### A worked example: phonon-limited resistivity at 300 K, bulk modulus, electron–phonon coupling constant and lattice parameter c in crystals with the hcp structure

Here we look at 10 crystals with the hcp structure. For each one, the phonon-limited resistivity at 300 K, bulk modulus, electron–phonon coupling constant and lattice parameter c were computed with PBEsol, using the unnamed code, and the results are collected in the table.

| crystal | resistivity from phonons at 300 K (μΩ cm) | bulk modulus (GPa) | electron–phonon coupling λ | c (Å) |
|---|---|---|---|---|
| Na | 3.5 | 7.83 | 0.2 | 6.09 |
| Zr | 50.2 | 98.88 | 0.7 | 5.12 |
| Sc | 41.5 | 57.42 | 0.5 | 5.08 |
| Li | 10.1 | 13.61 | 0.4 | 4.98 |
| Al | 2.7 | 79.16 | 0.5 | 4.67 |
| Re | 12.3 | 392.48 | 0.7 | 4.45 |
| Tc | 13.7 | 327.68 | 0.9 | 4.36 |
| Os | 6.9 | 434.27 | 0.4 | 4.31 |
| Ru | 6.1 | 348.31 | 0.4 | 4.25 |
| Be | 3.5 | 124.12 | 0.2 | 3.55 |

Scanning the bulk modulus column, you will find the largest value for Os, at 434.27 GPa, and the smallest for Na, at 7.83 GPa. There is a tendency here, though not a strict law. A higher bulk modulus generally goes with a smaller lattice parameter c. Re and Be run against this tendency. Re has the higher bulk modulus of the two (392.48 GPa and 124.12 GPa), while its lattice parameter c is larger (4.45 Å and 3.55 Å).